Calculated mean nearest-neighbour distance and lattice parameter c of crystals of space group P4_2/mmc that contain molybdenum

Each row is one of 6 crystals of space group P4_2/mmc that contain molybdenum, and the columns give its mean nearest-neighbour distance and lattice parameter c as calculated with PBEsol using the unnamed code.

| crystal | mean nearest-neighbour distance (Å) | c (Å) |
|---|---|---|
| MoH | 1.819 | 4.30 |
| AlWMo2 | 2.535 | 4.97 |
| TiPtMo2 | 2.546 | 4.94 |
| TaPtMo2 | 2.572 | 5.08 |
| NbPtMo2 | 2.577 | 5.03 |
| W3Mo | 2.583 | 5.00 |

Start with the extremes: the mean nearest-neighbour distance is largest for W3Mo, at 2.583 Å, and smallest for MoH, at 1.819 Å. Crystals with a larger lattice parameter c mostly have a larger mean nearest-neighbour distance as well. Not every pair follows this. For TaPtMo2 and W3Mo the lattice parameter c is 5.08 Å and 5.00 Å, and the mean nearest-neighbour distance is 2.572 Å and 2.583 Å, so TaPtMo2 has the larger lattice parameter c but the smaller mean nearest-neighbour distance.